The table below lists 11 films that contain bismuth with their mean nearest-neighbour distance and surface energy. All values were calculated with PBEsol in GPAW.

```
crystal         crystal structure    film  mean nearest-neighbour distance (Å)  surface energy (J/m²)
BiS2(001)                    C2/m   4.4 Å                               2.3895                  0.160
Na3Bi(0001)              P6_3/mmc  14.4 Å                               3.1488                  0.266
AgBiS2(11-20)                R-3m   4.0 Å                               2.4147                  0.326
AlGaBi2(11-20)               P3m1   4.5 Å                               2.7026                  0.371
In2BiP(11-20)                 R3m   6.6 Å                               2.6335                  0.409
SrBi3(111)             Cu3Au type   8.6 Å                               3.4443                  0.447
LiBi(110)                  P4/mmm   4.7 Å                               2.9149                  0.533
BiP(11-20)                    R3m  12.2 Å                               2.6778                  0.542
Ca2AuBi(110)              Heusler  10.6 Å                               3.1137                  0.592
MnBi(10-10)             NiAs type  14.6 Å                               2.7759                  0.851
Ce2BiO2(101)               I4/mmm   7.6 Å                               2.4255                  0.980
```

Of all crystals here, BiS2(001) comes out with the smallest mean nearest-neighbour distance, 2.3895 Å. At the other end is SrBi3(111), with 3.4443 Å. If you sort the crystals by surface energy, the mean nearest-neighbour distance does not rise or fall in any clear pattern.